## Table of Poisson's ratio and maximum zone-centre phonon frequency without LO shift for crystals that contain gallium

This memo reports Poisson's ratio and maximum zone-centre phonon frequency without LO shift for 13 crystals that contain gallium. All values come from PET-OMat-S+D3(BJ) calculations in UPET 0.3.1.

```
crystal	structure	Poisson's ratio	max. phonon at Γ, no LO shift (cm⁻¹)
GaIn2SbAs2	Cm	0.2876	242.99
GaInSe2	R3m	0.2588	260.25
GaInTeSe	Cm	0.2875	266.78
Ga3InTe4	P3m1	0.2533	272.85
Ga4Te3Se	P3m1	0.2384	281.31
Ga2TeSe	P6_3mc	0.2551	285.92
Ga3InSe4	P3m1	0.2507	292.43
AlGa4InSb6	R3	0.2773	309.67
Ga3InSe2S2	P3m1	0.2508	318.42
Al2Ga4Sb3As3	P3m1	0.2671	331.08
Al3Ga2As3P2	Imm2	0.2627	435.62
AlGa2In3P6	P3m1	0.2813	437.97
NbGaO4	I-4m2	0.3874	662.59
```

The Poisson's ratio gives no useful indication of the maximum zone-centre phonon frequency without LO shift here. With a Poisson's ratio of 0.2588 for GaInSe2 and 0.2627 for Al3Ga2As3P2, the two match closely, yet their maximum zone-centre phonon frequencies without LO shift differ clearly: 260.25 cm⁻¹ against 435.62 cm⁻¹.